**Calculated mean nearest-neighbour distance, band gap and surface energy of films with (001) faces that contain fluorine**

For this report I calculated the mean nearest-neighbour distance, band gap and surface energy of 8 films with (001) faces that contain fluorine with PBEsol, using Quantum ESPRESSO, and the results are collected in the table.

```
crystal        crystal structure    film  mean nearest-neighbour distance (Å)  band gap (eV)  surface energy (J/m²)
KF(001)                rock salt  15.9 Å                                2.632            5.3                   0.19
Li2TiF6(001)            P4_2/mnm   8.9 Å                                1.879            4.7                   0.24
PbF2(001)               P4_12_12   8.0 Å                                2.247            4.5                   0.29
CsReN2F2(001)               C2/c   6.1 Å                                1.979            1.7                   0.20
MnF2(001)                 rutile   9.9 Å                                2.022            1.4                   0.58
VF2(001)                  rutile   4.9 Å                                1.987            0.0                   1.11
CrF2(001)                 P2_1/c   9.4 Å                                1.962            0.0                   0.89
PdF2(001)                 rutile   3.5 Å                                1.929            0.0                   0.59
```

I found the highest surface energy for VF2(001), at 1.11 J/m², while the lowest belongs to KF(001), at 0.19 J/m². When I compared the band gap with the surface energy, a larger band gap was most of the time linked to a lower surface energy. For Li2TiF6(001) and CsReN2F2(001), the relation is reversed. The band gap of Li2TiF6(001) is larger (4.7 eV against 1.7 eV), but its surface energy is higher (0.24 J/m² against 0.20 J/m²).